Below are the band gaps of 6 crystals that contain rubidium. They were calculated with rev-vdW-DF2. The program was CP2K. All structures had already been relaxed with r2SCAN. This is a different method from the one used for the values. The mean atomic mass is not a result of the calculations. It follows from the formula of each crystal.

| crystal | mean atomic mass (u) | band gap (eV) |
|---|---|---|
| Cs3RbLi2In2I12 (R3m) | 113 | 1.0 |
| Cs3RbLi2In2Br12 (R3m) | 84 | 2.1 |
| RbAu5 (P6/mmm) | 178 | 0.0 |
| RbSrAu10 (P6/mmm) | 179 | 0.0 |
| Cs3RbLi2In2Cl12 (R3m) | 58 | 3.3 |
| Cs3RbLi2In2F12 (R3m) | 48 | 5.4 |

As a rule, a higher mean atomic mass goes with a smaller band gap in this table. Take Cs3RbLi2In2F12 5.4 eV, Cs3RbLi2In2Cl12 3.3 eV, Cs3RbLi2In2Br12 2.1 eV, Cs3RbLi2In2I12 1.0 eV. These crystals differ in one element only, which moves down its group. The band gap falls every time.